The table lists band gap, electron affinity and ionisation energy for 12 films with (100) faces. All values were calculated with RPBE in GPAW 26.7.0. All crystals were relaxed with PBE first.

\begin{tabular}{lrrrrr}
\hline
crystal & crystal structure & film & band gap (eV) & electron affinity (eV) & ionisation energy (eV) \\
\hline
TeO3(100) & Pnma & 7.9 Å & 0.587 & 7.709 & 8.30 \\
GeSnO4(100) & Cmmm & 16.3 Å & 0.606 & 7.105 & 7.71 \\
TiO2(100) & – & 9 Å, O at the surface & 2.339 & 5.193 & 7.53 \\
SnSiO4(100) & P-42\_1m & 9.1 Å & 1.932 & 5.318 & 7.25 \\
Ga2O3(100) & C2/m & 18.2 Å & 2.098 & 4.768 & 6.87 \\
SiGeO4(100) & P2\_1 & 8.8 Å & 1.484 & 5.191 & 6.68 \\
SiGeN2O(100) & P2\_1 & 9.7 Å & 2.847 & 3.784 & 6.63 \\
ZnSnO3(100) & C2/m & 12.6 Å & 0.698 & 5.302 & 6.00 \\
Al3AsP2(100) & Pmn2\_1 & 9.9 Å & 1.007 & 4.520 & 5.53 \\
Al3Sb2P(100) & I-4m2 & 10.6 Å & 0.452 & 4.306 & 4.76 \\
CsNa2BO3(100) & – & 9 Å, O at the surface & 1.678 & 2.133 & 3.81 \\
Cs3Na6B3Se2O7(100) & – & 9 Å, Se at the surface & 1.652 & 1.529 & 3.18 \\
\hline
\end{tabular}

7.709 eV for TeO3(100) is the largest electron affinity listed. The smallest is 1.529 eV, for Cs3Na6B3Se2O7(100). Sorting by electron affinity brings out a trend. A larger electron affinity generally means a higher ionisation energy. The tendency does not always hold. For ZnSnO3(100), the electron affinity is larger than for Ga2O3(100) (5.302 eV against 4.768 eV), and still its ionisation energy is lower (6.00 eV against 6.87 eV). Split the table into the 3 crystals that contain tin and the rest. The mean electron affinity is 5.908 eV in the first group and 4.348 eV in the second.